**Computed surface energy, band gap, ionisation energy and electron affinity for films that contain selenium**

The table holds 6 films that contain selenium. It lists their surface energy, band gap, ionisation energy and electron affinity. CP2K was used to compute these with PBE+D3.

| crystal | crystal structure | film | surface energy (J/m²) | band gap (eV) | ionisation energy (eV) | electron affinity (eV) |
|---|---|---|---|---|---|---|
| CdHgSeS(11-20) | R3m | 8.6 Å | 0.39 | 1.090 | 5.687 | 4.6 |
| Zn3SeS2(11-20) | P3m1 | 5.8 Å | 0.65 | 2.295 | 5.758 | 3.5 |
| LaCuSeO(100) | P4/nmm | 6.1 Å | 1.03 | 0.999 | 3.278 | 2.3 |
| CaSe(001) | rock salt | 11.8 Å | 0.58 | 2.383 | 4.907 | 2.5 |
| GaCuSe2(110) | I-42d | 6.0 Å | 0.58 | 0.744 | 5.226 | 4.5 |
| Hg3SeS2(010) | Cm | 6.3 Å | 0.36 | 0.855 | 5.496 | 4.6 |

The surface energy ranges from 0.36 J/m² to 1.03 J/m². The low end is Hg3SeS2(010). The high end is LaCuSeO(100). The surface energy mostly falls as the electron affinity grows. A few crystals may break this pattern. Zn3SeS2(11-20) and CaSe(001) go against this tendency. Zn3SeS2(11-20) has the larger electron affinity, 3.5 eV against 2.5 eV. Yet its surface energy is higher, 0.65 J/m² against 0.58 J/m². The 3 crystals that contain sulfur have a mean surface energy of 0.47 J/m². The remaining crystals average 0.73 J/m².